Table of sheets that contain boron with their electron affinity, minimum direct gap, ionisation energy and mean nearest-neighbour distance

The following table collects calculated electron affinity, minimum direct gap, ionisation energy and mean nearest-neighbour distance for 6 sheets that contain boron. We obtain them with r2SCAN+D3(BJ) in VASP.

```
crystal          form  electron affinity (eV)  minimum direct gap (eV)  ionisation energy (eV)  mean nearest-neighbour distance (Å)
BSb      single layer                     4.2                     0.45                    4.65                               2.1456
BP       single layer                     4.2                     1.10                    5.25                               1.8459
BAs      single layer                     4.1                     0.98                    5.08                               1.9429
B2AsN        2 layers                     3.7                     1.83                    5.51                               1.5886
B4PN3        2 layers                     2.9                     3.62                    6.23                               1.5090
BN       single layer                     0.8                     5.43                    6.03                               1.4437
```

As a rule, the mean nearest-neighbour distance is larger where the electron affinity is larger. BP runs against this tendency: its electron affinity is larger than that of BAs (4.2 eV against 4.1 eV), yet its mean nearest-neighbour distance is smaller (1.8459 Å against 1.9429 Å). On average, the electron affinity is 2.5 eV for the 3 crystals that contain nitrogen and 4.2 eV for the rest.